This table gives Poisson's ratio, Debye temperature and bulk modulus for 16 crystals that contain phosphorus. None of these values are measured. They come from MACE-MPA-0 calculations carried out in MACE 0.3.16.

| crystal | Poisson's ratio | elastic Debye temperature (K) | bulk modulus (GPa) |
|---|---|---|---|
| NbP4 (P4/mmm) | 0.2866 | 503 | 130.6 |
| MgCuP (Pnma) | 0.3069 | 427 | 98.7 |
| YPbPO (P4/mmm) | 0.3226 | 287 | 95.9 |
| Al3BAs2P2 (Pmm2) | 0.3108 | 435 | 91.8 |
| Al2Ga3InP3N3 (P31m) | 0.2782 | 422 | 87.8 |
| Pt3P2Se2 (I2_13) | 0.3861 | 174 | 73.4 |
| Al2Ga2InAs4P (Cm) | 0.3007 | 312 | 70.4 |
| AlGa3Sb2P2 (Amm2) | 0.2798 | 305 | 63.0 |
| Ga2In2SbP3 (Cmm2) | 0.3006 | 278 | 62.5 |
| Al2In2BiP3 (Pm) | 0.3549 | 229 | 59.9 |
| In2AsP (P3m1) | 0.3140 | 246 | 58.6 |
| Mg3Si2GeP6 (P31m) | 0.3644 | 305 | 52.9 |
| GaInSbP (Pmm2) | 0.3040 | 239 | 52.8 |
| GaIn4Sb4P (Cm) | 0.3097 | 199 | 44.8 |
| BaZrPI (R3m) | 0.2710 | 198 | 34.2 |
| Mg2PCl (R3m) | 0.3722 | 244 | 30.8 |

The Debye temperature and the bulk modulus tend to go together in this table: a higher Debye temperature usually comes with a higher bulk modulus. Compare Mg3Si2GeP6 with Pt3P2Se2. Although Mg3Si2GeP6 has the higher Debye temperature (305 K versus 174 K), its bulk modulus of 52.9 GPa is lower than the 73.4 GPa of Pt3P2Se2. Looking at the bulk modulus column, the largest value is 130.6 GPa for NbP4 and the smallest is 30.8 GPa for Mg2PCl.

A word of caution: calculations like these cannot show whether all of these crystals can be made, and a few of them exist only on paper.